Using revTPSS in VASP, we computed the mean nearest-neighbour distance, formation energy, minimum direct gap and density of 17 crystals that contain nitrogen. The table summarizes what came out.

\begin{tabular}{lrrrrr}
\hline
crystal & structure & mean nearest-neighbour distance (Å) & formation energy (eV/atom) & minimum direct gap (eV) & density (g/cm³) \\
\hline
BaSrBrN & R3m & 2.85 & -1.3278 & 1.58 & 4.88 \\
Sc3In2N5 & I4/mmm & 2.25 & -1.1020 & 0.39 & 6.00 \\
Y2AlIn3N6 & Cm & 2.21 & -0.6201 & 0.48 & 6.83 \\
Y2Sc3AlN6 & Cm & 2.18 & -1.6712 & 0.50 & 4.77 \\
ScN & P6\_3/mmc & 2.16 & -1.8409 & 1.20 & 3.60 \\
YSc3In4N8 & P3m1 & 2.15 & -0.7468 & 0.83 & 5.33 \\
ScInN2 & P3m1 & 2.13 & -0.7617 & 1.26 & 5.14 \\
Sn3N4 & Fd-3m & 2.13 & 0.0441 & 0.41 & 7.32 \\
YAlGaN3 & Imm2 & 2.09 & -0.9064 & 1.45 & 5.71 \\
Y2AlGa3N6 & Cm & 1.98 & -0.8750 & 1.78 & 5.31 \\
GaN & wurtzite & 1.95 & -0.4946 & 1.72 & 6.04 \\
ScAlGa2N4 & P-42m & 1.95 & -0.9268 & 2.69 & 4.62 \\
AlN & wurtzite & 1.89 & -1.4465 & 4.11 & 3.24 \\
HfSi5N8 & R-3m & 1.84 & -0.9626 & 1.87 & 5.55 \\
Si3N4 & Fd-3m & 1.81 & -1.0851 & 3.41 & 4.00 \\
CdCN2 & R-3m & 1.52 & 0.1122 & 2.44 & 4.70 \\
MgCN2 & R-3m & 1.47 & -0.6665 & 4.74 & 2.43 \\
\hline
\end{tabular}

The table shows an inverse tendency between minimum direct gap and mean nearest-neighbour distance. A larger minimum direct gap mostly comes with a smaller mean nearest-neighbour distance. BaSrBrN and Sn3N4 go against this tendency. The minimum direct gap of BaSrBrN (1.58 eV) is larger than that of Sn3N4 (0.41 eV), yet its mean nearest-neighbour distance (2.85 Å) is larger than the mean nearest-neighbour distance of Sn3N4 (2.13 Å). The largest mean nearest-neighbour distance in the table belongs to BaSrBrN, and the smallest mean nearest-neighbour distance belongs to MgCN2.